## Crystals that contain magnesium: volume per atom and band gap

For this exercise I calculated the volume per atom and band gap of 8 crystals that contain magnesium with PBEsol, running GPAW, and collected the results in the table below.

```
crystal      structure  volume per atom (Å³)  band gap (eV)
MgCd2O3           P3m1                  14.6          0.212
LiMgPdSn        P4_222                  17.0          0.000
MgTi3       Cu3Au type                  17.3          0.000
MgGeP2            R-3m                  17.5          0.000
LiMgP     half-Heusler                  17.8          1.403
Mg3SiTe          Pm-3m                  25.0          0.394
MgZnTe2         Pmn2_1                  30.5          1.681
SrMg2Bi2         P-3m1                  31.4          0.586
```

I find MgGeP2 and LiMgP nearly matched in volume per atom (17.5 Å³, 17.8 Å³), while their band gap values (0.000 eV, 1.403 eV) are clearly different. As a rule, where the volume per atom is larger, the band gap is larger too. Compare MgTi3 with MgCd2O3: with volume per atom values of 17.3 Å³ and 14.6 Å³, the volume per atom of MgTi3 is larger. Its band gap, however, is smaller, at 0.000 eV against 0.212 eV.